Crystals of two elements: calculated density of states near the Fermi level and Fermi velocity

Using WC within PySCF, we calculated the density of states near the Fermi level and Fermi velocity of 10 crystals of two elements. The results are collected in the table. Prior to these calculations, all structures had been relaxed using r2SCAN. Values of the mean atomic mass follow from the formula of each crystal and are not calculation results.

```
crystal    structure  mean atomic mass (u)  DOS within 0.2 eV of the Fermi level (states/eV per atom)  mean Fermi velocity (×10⁵ m/s)
NbAu2         P6/mmm                162.28                                                      0.326                             5.9
AuSn       NiAs type                157.84                                                      0.323                            11.6
PtSn       NiAs type                156.90                                                      0.364                             9.8
Pd3Pt          P-6m2                128.59                                                      2.190                             2.5
PtGe2         I4/mmm                113.45                                                      0.518                             6.8
LiHg       CsCl type                103.77                                                      0.300                            12.2
WN       zinc blende                 98.92                                                      0.916                             4.9
WN           WC type                 98.92                                                      0.506                             7.2
TiCd          P4/nmm                 80.14                                                      0.596                             3.7
AlP          WC type                 28.98                                                      0.298                            11.8
```

- Among the crystals considered, Pd3Pt has the highest density of states near the Fermi level (2.190 states/eV per atom), while AlP has the lowest (0.298 states/eV per atom).
- Crystals with a higher density of states near the Fermi level tend to have a lower Fermi velocity.
- This tendency is not without exceptions. Although WN (WC type) has the higher density of states near the Fermi level (0.506 states/eV per atom against 0.326 states/eV per atom for NbAu2), its Fermi velocity of 7.2 ×10⁵ m/s is higher than that of NbAu2, 5.9 ×10⁵ m/s.
- NbAu2 and AuSn are almost identical in density of states near the Fermi level, with 0.326 states/eV per atom and 0.323 states/eV per atom, but differ markedly in Fermi velocity: 5.9 ×10⁵ m/s against 11.6 ×10⁵ m/s.
- The mean density of states near the Fermi level is 1.024 states/eV per atom for the 3 crystals that contain platinum and 0.466 states/eV per atom for all others.